The table lists maximum shift of a host atom and outward shift of the neighbours for 10 point defects in crystals that contain palladium. All values were calculated at the EAM level with LAMMPS.

```
crystal	crystal structure	defect	max. shift of a host atom (Å)	mean outward shift of neighbours (Å)
FePd	P4/mmm	Pd-on-Fe antisite, +1.2% biaxial strain in the (001) plane, cell of 32 atoms	0.03	0.03
FeCoPd	Imm2	Pd-on-Co antisite, cell of 27 atoms	0.03	0.03
Fe6PdPt	P4/mmm	Fe vacancy (site 2 of 2), cell of 31 atoms	0.11	-0.02
Pd	fcc	Pd vacancy, cell of 26 atoms	0.03	-0.03
Pd3Pt	Cu3Au type	Pt vacancy, cell of 31 atoms	0.04	-0.04
Ag3Pd	Cu3Au type	Ag vacancy, cell of 31 atoms	0.07	-0.04
Ag2AuPd	Pmm2	Ag vacancy (next to 6 Ag, 2 Au and 4 Pd), cell of 31 atoms	0.07	-0.04
AuPd3	Cu3Au type	Au vacancy, cell of 31 atoms	0.04	-0.04
Fe12PdPt3	I4/mmm	Pt vacancy (site 1 of 2), cell of 31 atoms	0.07	-0.05
FeNi4Pd2Pt	P4mm	Pd vacancy, cell of 31 atoms	0.14	-0.06
```

The 4 crystals that contain platinum have a mean outward shift of the neighbours of -0.04 Å. For the others, the mean is -0.02 Å. The data show a general tendency for maximum shift of a host atom to fall as outward shift of the neighbours rises. The Fe vacancy in Fe6PdPt and the Pt vacancy in Pd3Pt do not follow this tendency. The outward shift of the neighbours of the Fe vacancy in Fe6PdPt is larger (-0.02 Å vs. -0.04 Å), yet its maximum shift of a host atom is larger than that of the Pt vacancy in Pd3Pt (0.11 Å vs. 0.04 Å).